The table lists 15 crystals of space group R-3m that contain carbon. For each, the elastic constant C13, volume per atom and elastic constant C11 come from PET-OMAD-S calculations run in UPET 0.3.1.

```
crystal   C13 (GPa)  volume per atom (Å³)  C11 (GPa)
ZnB12C2      -24.64                  7.71      509.3
VMoC2        225.10                  9.46      500.4
Ta4VC5       219.33                 10.51      513.2
Nb4VC5       197.51                 10.57      464.1
Nb5CN4       231.70                 10.63      469.9
Ta2Nb3C5     215.08                 11.00      466.8
TaNb4C5      205.15                 11.01      452.9
V2SiC        142.12                 11.20      275.1
Hf4TaC5      151.84                 11.94      462.3
Hf2BC        131.25                 12.99      355.9
AlW2C        183.94                 13.05      209.8
CdCN2         76.60                 13.05      113.2
Al4SiC2       80.22                 14.05      174.7
Sb4C3         20.26                 18.47      144.9
SrP2C         24.73                 29.76       30.2
```

On the whole, the elastic constant C11 is lower where the volume per atom is larger. An exception is Al4SiC2: its volume per atom is larger than that of CdCN2 (14.05 Å³ against 13.05 Å³), yet its elastic constant C11 is higher (174.7 GPa against 113.2 GPa).